# Gallium-doped crystals compared by maximum gap near the Fermi level and change in volume per atom

For 10 gallium-doped crystals we computed the maximum gap near the Fermi level and change in volume per atom at the PBEsol level in GPAW 26.7.0. The results are given in the following table.

| crystal | crystal structure | defect | max. gap near the Fermi level (eV) | change in volume (%) |
|---|---|---|---|---|
| LiC | Immm | Ga-doped, cell of 32 atoms | 1.0 | 4.426 |
| Si3SnC4 | P-43m | Ga-doped, cell of 32 atoms | 1.4 | 1.379 |
| Si3Sn2C5 | R3m | Ga-doped, cell of 30 atoms | 1.0 | 1.173 |
| SiGe | Cc | Ga-doped, cell of 32 atoms | 0.3 | 0.571 |
| Si3Ge7 | R3m | Ga-doped, cell of 30 atoms | 0.2 | 0.428 |
| Al2CS | P3m1 | Ga-doped, cell of 36 atoms | 1.6 | 0.221 |
| Zn2CdS3 | P3m1 | Ga-doped, cell of 36 atoms | 1.1 | -0.087 |
| ZnCd3Se4 | P3m1 | Ga-doped, cell of 32 atoms | 0.4 | -0.139 |
| CdS | zinc blende | Ga-doped, cell of 32 atoms | 0.9 | -0.186 |
| SnC | I-4m2 | Ga-doped, −1.5% biaxial strain in the (001) plane, cell of 32 atoms | 0.9 | -0.760 |

Looking at the maximum gap near the Fermi level, Ga-doped Al2CS comes out on top with 1.6 eV, and Ga-doped Si3Ge7 comes last with 0.2 eV. We see no clear link between the maximum gap near the Fermi level and the change in volume per atom for these crystals.